### Films that contain nitrogen compared by ionisation energy, band gap and electron affinity

Below are ionisation energy, band gap and electron affinity of 14 films that contain nitrogen, calculated with HSE06@PBE using GPAW. The crystal structures used here were relaxed with PBE first.

<table>
<tr><th>crystal</th><th>crystal structure</th><th>film</th><th>ionisation energy (eV)</th><th>band gap (eV)</th><th>electron affinity (eV)</th></tr>
<tr><td>YAl3N4(100)</td><td>C2/m</td><td>14.8 Å</td><td>4.433</td><td>2.21</td><td>2.22</td></tr>
<tr><td>Al2GaP2N(100)</td><td>I-4m2</td><td>5.5 Å</td><td>5.371</td><td>0.93</td><td>4.44</td></tr>
<tr><td>MgSiN2(11-20)</td><td>R3m</td><td>9.3 Å</td><td>5.684</td><td>2.84</td><td>2.84</td></tr>
<tr><td>MgGeN2(11-20)</td><td>P3m1</td><td>9.7 Å</td><td>5.765</td><td>1.86</td><td>3.91</td></tr>
<tr><td>GaInN2(010)</td><td>Pmc2_1</td><td>11.8 Å</td><td>5.861</td><td>1.28</td><td>4.58</td></tr>
<tr><td>Cs2SeC2SN2(100)</td><td>–</td><td>8 Å, Se at the surface</td><td>5.992</td><td>4.70</td><td>1.29</td></tr>
<tr><td>AlBN2(11-20)</td><td>P3m1</td><td>8.6 Å</td><td>6.012</td><td>3.89</td><td>2.12</td></tr>
<tr><td>Cs2C2SN2O(100)</td><td>–</td><td>8 Å, O at the surface</td><td>6.070</td><td>5.17</td><td>0.90</td></tr>
<tr><td>ZnSiN2(11-20)</td><td>R-3m</td><td>8.5 Å</td><td>6.242</td><td>2.50</td><td>3.74</td></tr>
<tr><td>Al5InN6(10-10)</td><td>P31m</td><td>14.4 Å</td><td>6.907</td><td>3.66</td><td>3.25</td></tr>
<tr><td>TaNO(001)</td><td>P2_1/c</td><td>5.1 Å</td><td>7.117</td><td>3.06</td><td>4.06</td></tr>
<tr><td>BN(10-10)</td><td>wurtzite</td><td>19.9 Å</td><td>7.256</td><td>5.27</td><td>1.99</td></tr>
<tr><td>Si2N2O(010)</td><td>Cmc2_1</td><td>8.3 Å</td><td>7.493</td><td>4.42</td><td>3.08</td></tr>
<tr><td>LiNO2(100)</td><td>Imm2</td><td>9.9 Å</td><td>7.668</td><td>4.55</td><td>3.11</td></tr>
</table>

Where the ionisation energy is higher, the band gap is mostly larger as well. One exception is TaNO(001). Its ionisation energy is higher than that of Cs2SeC2SN2(100) (7.117 eV vs 5.992 eV), but its band gap is smaller (3.06 eV vs 4.70 eV). LiNO2(100) has the highest ionisation energy (7.668 eV), YAl3N4(100) the lowest (4.433 eV).